### Calculated outward shift of the neighbours and density of states near the Fermi level of point defects in crystals that contain hafnium

The table lists the outward shift of the neighbours and density of states near the Fermi level of 10 point defects in crystals that contain hafnium. All values were calculated with PBEsol in VASP 6.6.1.

```
crystal,crystal structure,defect,mean outward shift of neighbours (Å),DOS within 0.4 eV of the Fermi level (states/eV per atom)
Hf4TaC5,I4/m,"C vacancy (next to 4 Hf and 2 Ta), cell of 29 atoms",0.09,0.19
Hf4CN3,R-3m,"Hf vacancy (next to 6 N), cell of 31 atoms",0.09,0.23
HfTaNbC3,Imm2,"Ta vacancy, cell of 29 atoms",0.09,0.26
HfTiC2,P4/mmm,"Ti vacancy, cell of 31 atoms",0.13,0.27
ZrHf2CN2,P-3m1,"Zr-on-Hf antisite, cell of 24 atoms",0.02,0.28
Zr2Hf2MoC5,R-3m,"Hf vacancy, cell of 29 atoms",0.07,0.29
Hf2CO,R-3m,"O vacancy, cell of 27 atoms",-0.01,0.29
ZrHf2TiN4,R3m,"Ti-on-Hf antisite (site 2 of 2), cell of 32 atoms",-0.02,0.35
Hf3Si2,P4/mbm,"Si vacancy, cell of 29 atoms",-0.01,0.73
ZrHf,R-3m,"Hf-on-Zr antisite, cell of 32 atoms",-0.01,1.41
```

In general, a higher density of states near the Fermi level goes with a smaller outward shift of the neighbours, with some exceptions. Compare the Ti vacancy in HfTiC2 and the C vacancy in Hf4TaC5. The density of states near the Fermi level is 0.27 states/eV per atom for the Ti vacancy in HfTiC2 and 0.19 states/eV per atom for the C vacancy in Hf4TaC5. The outward shift of the neighbours of the Ti vacancy in HfTiC2, 0.13 Å, is nevertheless larger than that of the C vacancy in Hf4TaC5, 0.09 Å. For the 7 crystals that contain carbon, the mean outward shift of the neighbours is 0.07 Å, against −0.01 Å for the rest. The outward shift of the neighbours is largest for the Ti vacancy in HfTiC2 and smallest for the Ti-on-Hf antisite in ZrHf2TiN4.